**Change in volume per atom, distance to the site's neighbours, density of states near the Fermi level and maximum atomic spin moment of aluminium-doped crystals**

Using Quantum ESPRESSO at the PBEsol level, we obtained the change in volume per atom, distance to the site's neighbours, density of states near the Fermi level and maximum atomic spin moment of 8 aluminium-doped crystals, as listed below.

```json
[
  {"crystal": "ZrCo2", "crystal structure": "cubic Laves", "defect": "Al-doped, cell of 24 atoms", "change in volume (%)": 1.48, "mean distance to neighbours (Å)": 2.4301, "DOS within 0.4 eV of the Fermi level (states/eV per atom)": 1.205, "max. spin moment of an atom (μB)": 0.00},
  {"crystal": "FeCo", "crystal structure": "R-3m", "defect": "Al-doped, cell of 32 atoms", "change in volume (%)": 0.09, "mean distance to neighbours (Å)": 2.5039, "DOS within 0.4 eV of the Fermi level (states/eV per atom)": 1.162, "max. spin moment of an atom (μB)": 2.40},
  {"crystal": "CoNiSi", "crystal structure": "half-Heusler", "defect": "Al-doped, cell of 24 atoms", "change in volume (%)": 1.31, "mean distance to neighbours (Å)": 2.3773, "DOS within 0.4 eV of the Fermi level (states/eV per atom)": 1.147, "max. spin moment of an atom (μB)": 1.05},
  {"crystal": "BeCo", "crystal structure": "CsCl type", "defect": "Al-doped, cell of 32 atoms", "change in volume (%)": 2.30, "mean distance to neighbours (Å)": 2.3146, "DOS within 0.4 eV of the Fermi level (states/eV per atom)": 0.937, "max. spin moment of an atom (μB)": 0.48},
  {"crystal": "MnBe2Co", "crystal structure": "Heusler", "defect": "Al-doped, cell of 32 atoms", "change in volume (%)": 1.86, "mean distance to neighbours (Å)": 2.3924, "DOS within 0.4 eV of the Fermi level (states/eV per atom)": 0.444, "max. spin moment of an atom (μB)": 2.43},
  {"crystal": "MnTe", "crystal structure": "NiAs type", "defect": "Al-doped, cell of 36 atoms", "change in volume (%)": 1.24, "mean distance to neighbours (Å)": 2.9127, "DOS within 0.4 eV of the Fermi level (states/eV per atom)": 0.427, "max. spin moment of an atom (μB)": 3.91},
  {"crystal": "CrO2", "crystal structure": "P4_2/mnm", "defect": "Al-doped, cell of 24 atoms", "change in volume (%)": -0.77, "mean distance to neighbours (Å)": 1.8932, "DOS within 0.4 eV of the Fermi level (states/eV per atom)": 0.389, "max. spin moment of an atom (μB)": 1.66},
  {"crystal": "Cr2CuSe4", "crystal structure": "spinel", "defect": "Al-doped, cell of 28 atoms", "change in volume (%)": 2.19, "mean distance to neighbours (Å)": 2.3969, "DOS within 0.4 eV of the Fermi level (states/eV per atom)": 0.254, "max. spin moment of an atom (μB)": 2.69}
]
```

Of all entries, Al-doped ZrCo2 has the highest density of states near the Fermi level (1.205 states/eV per atom) and Al-doped Cr2CuSe4 the lowest (0.254 states/eV per atom). A higher density of states near the Fermi level mostly goes together with a smaller maximum atomic spin moment. Exceptions do occur. Al-doped FeCo has a higher density of states near the Fermi level than Al-doped BeCo (1.162 states/eV per atom against 0.937 states/eV per atom), yet its maximum atomic spin moment is larger (2.40 μB against 0.48 μB). Averaged over the 5 crystals that contain cobalt, the density of states near the Fermi level is 0.979 states/eV per atom. The remaining ones average 0.357 states/eV per atom.